Using the unnamed code at the PBE level, the maximum shift of a host atom and defect formation energy were computed for 20 point defects in crystals that contain cadmium, and the table below reports them.

| crystal | crystal structure | defect | max. shift of a host atom (Å) | defect formation energy (eV) |
|---|---|---|---|---|
| Zn4Cd2Te3S3 | Cm | Te vacancy (site 1 of 3), cell of 35 atoms | 1.21 | 2.32 |
| MgZn4CdO6 | Cm | Cd-on-Zn antisite (site 2 of 4), cell of 36 atoms | 0.18 | 0.95 |
| ZnCd3Se4 | P-43m | H interstitial, cell of 33 atoms | 0.68 | 1.65 |
| CdPbTe2 | R-3m | Pb interstitial, cell of 29 atoms | 2.79 | 1.29 |
| Zn3CdO4 | P3m1 | Cd vacancy (site 2 of 2), cell of 47 atoms | 0.22 | 4.33 |
| Cd2Hg2Te3Se | R3m | Te-on-Hg antisite (next to 3 Se and 1 Te), cell of 32 atoms | 0.23 | 1.45 |
| SrCdAg4O4 | C2 | Ag vacancy (site 1 of 2), cell of 29 atoms | 0.71 | 1.14 |
| MgCdSe2 | P3m1 | Se-on-Mg antisite, cell of 36 atoms | 0.17 | 4.06 |
| ZnCd3Se2S2 | Cm | Zn vacancy, cell of 31 atoms | 0.21 | 3.51 |
| ZnCd3Te2Se2 | P3m1 | Cd-on-Se antisite (next to 1 Cd and 3 Zn), cell of 32 atoms | 0.34 | 2.80 |
| CdCu2GeSe4 | I-42m | Ge vacancy, cell of 31 atoms | 0.26 | 2.48 |
| Mg2ZnCdTe4 | Cm | Te vacancy (next to 1 Cd, 2 Mg and 1 Zn), cell of 31 atoms | 1.54 | 2.87 |
| MgCdSeS | P3m1 | Se-on-S antisite, cell of 36 atoms | 0.10 | 0.22 |
| MgZn2CdTe4 | P-4m2 | Mg vacancy, cell of 31 atoms | 0.16 | 3.38 |
| Cd4SeS3 | P3m1 | S interstitial, cell of 33 atoms | 1.16 | 1.54 |
| Cd2TeSe | R3m | Te vacancy, −1.2% biaxial strain in the (0001) plane, cell of 27 atoms | 0.77 | 1.78 |
| Zn4Cd3HgSe8 | R3m | Cd interstitial, cell of 33 atoms | 2.55 | 1.44 |
| Cd3Te2Se | P3m1 | Cd-on-Se antisite, cell of 24 atoms | 0.39 | 2.81 |
| MgCd2Te2S | I-4m2 | H interstitial, cell of 31 atoms | 0.88 | 1.43 |
| MgCdS2 | P3m1 | O interstitial, cell of 37 atoms | 0.68 | -0.61 |

Looking at the maximum shift of a host atom column, the Pb interstitial in CdPbTe2 stands at the top with 2.79 Å, whereas the Se-on-S antisite in MgCdSeS, at 0.10 Å, has the smallest maximum shift of a host atom of the table. In this table, defect formation energy and maximum shift of a host atom show no clear relation to each other. With defect formation energy values of 1.45 eV and 1.44 eV, the Te-on-Hg antisite in Cd2Hg2Te3Se and the Cd interstitial in Zn4Cd3HgSe8 are close in this respect, but their maximum shift of a host atom values of 0.23 Å and 2.55 Å set them clearly apart. The defects are neutral, and their energies refer to atoms exchanged with the pure elements.